# Results for films that contain titanium: ionisation energy and minimum direct gap

The ionisation energy and minimum direct gap in this table rest on calculations with HSE03 in VASP 6.6.1 and cover 6 films that contain titanium. Before these calculations, a relaxation with PBE fixed the crystal structures.

| crystal | crystal structure | film | ionisation energy (eV) | minimum direct gap (eV) |
|---|---|---|---|---|
| HfTiO4(100) | I-4m2 | 3.9 Å | 8.2 | 5.26 |
| TiO2(010) | Pnma | 5.7 Å | 8.7 | 4.69 |
| ZrTiO4(010) | P2_12_12 | 12.8 Å | 7.5 | 4.00 |
| TiGeO4(010) | Cmmm | 16.3 Å | 8.6 | 2.34 |
| TiSiC2(11-20) | R3m | 6.4 Å | 4.5 | 1.50 |
| TiS2(110) | Pca2_1 | 12.7 Å | 5.9 | 1.24 |

Crystals with a larger minimum direct gap tend to have a higher ionisation energy as well, though not in every case. Against the trend, the ionisation energy of HfTiO4(100) is lower than that of TiO2(010), 8.2 eV against 8.7 eV, although its minimum direct gap is larger, 5.26 eV against 4.69 eV.